Elastic constant C33 and elastic constant C11 for a set of crystals that contain calcium

Here we give the elastic constant C33 and elastic constant C11 of 11 crystals that contain calcium. The values come from PET-OMat-S calculations in UPET 0.3.1.

\begin{tabular}{lrrr}
\hline
crystal & structure & C33 (GPa) & C11 (GPa) \\
\hline
Ba3CaMn4O12 & P-3m1 & 258 & 205.2 \\
CaTiCo10 & P6/mmm & 271 & 163.6 \\
Ca2PbN2 & I4/mmm & 152 & 159.1 \\
CaHfN2 & P4/nmm & 186 & 133.3 \\
CaLaIn2 & I4/mmm & 63 & 70.5 \\
CaMnPb2 & I4/mmm & 38 & 65.2 \\
CaMgSn2 & P4/mmm & 67 & 59.3 \\
CaLiGa & P-6m2 & 33 & 52.7 \\
Ca2Sn2Pb3Sb & P-4m2 & 47 & 52.1 \\
Ca2SnPb3Sb2 & P-4m2 & 49 & 48.4 \\
CaHgGeSe3 & P-6 & 34 & 21.8 \\
\hline
\end{tabular}

As a rule, the elastic constant C33 is higher where the elastic constant C11 is higher. The rule does not always hold. Ca2SnPb3Sb2 and CaMnPb2 are a counterexample. With 65.2 GPa against 48.4 GPa, CaMnPb2 has the higher elastic constant C11. But its elastic constant C33 is lower: 38 GPa, against 49 GPa for Ca2SnPb3Sb2. Ba3CaMn4O12 has the highest elastic constant C11 in the table, 205.2 GPa. CaHgGeSe3 has the lowest, 21.8 GPa.